Given: the mean nearest-neighbour distance and density of 11 crystals that contain tin, as calculated with revPBE in VASP 6.6.1. Only the mean atomic mass is taken from the formula. The calculations do not supply it.

| crystal | structure | mean nearest-neighbour distance (Å) | density (g/cm³) | mean atomic mass (u) |
|---|---|---|---|---|
| SnPb2SeS2 | P3m1 | 2.961 | 6.679 | 112.7 |
| GeSnO4 | P2_1/c | 1.952 | 6.214 | 42.6 |
| SiGeSn2O8 | P-1 | 1.886 | 5.959 | 38.8 |
| Ti3Sn | Cu3Au type | 2.964 | 5.912 | 65.6 |
| Ge2Sn3C | P3m1 | 2.406 | 5.774 | 85.6 |
| VGeSnC | Pmm2 | 2.153 | 5.426 | 63.6 |
| Sr2SnBiP2 | P4mm | 2.734 | 5.066 | 94.1 |
| SiGe2Sn3 | P3m1 | 2.624 | 4.850 | 88.2 |
| Si2Ge3Sn | C222 | 2.497 | 4.362 | 65.5 |
| Zn5SnS6 | P3m1 | 2.408 | 3.913 | 53.2 |
| GeSnO4 | C2 | 1.856 | 3.525 | 42.6 |

Where the mean nearest-neighbour distance is larger, the mean atomic mass tends to be higher as well. The tendency does not hold for Ti3Sn against Sr2SnBiP2. With a mean nearest-neighbour distance of 2.964 Å against 2.734 Å, Ti3Sn still has a mean atomic mass of 65.6 u, which is lower than the 94.1 u of Sr2SnBiP2.

Such calculations leave open whether every crystal here can be made. Some exist only on paper.